The table below gives the mean nearest-neighbour distance, density and formation energy for 9 crystals that contain tungsten. All numbers come from mBEEF calculations run in VASP.

| crystal | mean nearest-neighbour distance (Å) | density (g/cm³) | formation energy (eV/atom) |
|---|---|---|---|
| HfWO4 (P-42_1m) | 1.9802 | 10.04 | -2.7121 |
| SrWS4 (I4_1/a) | 2.3415 | 4.02 | -1.0913 |
| CaWS4 (I4_1/a) | 2.3179 | 3.84 | -0.9900 |
| CdWS4 (I4_1/a) | 2.2516 | 4.05 | -0.4732 |
| TiNbWC3 (P3m1) | 2.1733 | 9.59 | -0.4462 |
| W6P5N (P-62m) | 2.3592 | 13.05 | -0.1321 |
| Al2W5Mo (P-4m2) | 2.5325 | 14.86 | -0.1247 |
| TaW2Mo (Heusler) | 2.7367 | 16.96 | -0.0851 |
| TiTaW2 (Heusler) | 2.7410 | 15.62 | -0.0189 |

Crystals with a higher density tend to have a higher formation energy as well. This is a general trend and not a strict rule. Comparing HfWO4 and CaWS4 shows an exception. The density is higher for HfWO4 (10.04 g/cm³) than for CaWS4 (3.84 g/cm³). The formation energy, however, is lower for HfWO4 (-2.7121 eV/atom) than for CaWS4 (-0.9900 eV/atom).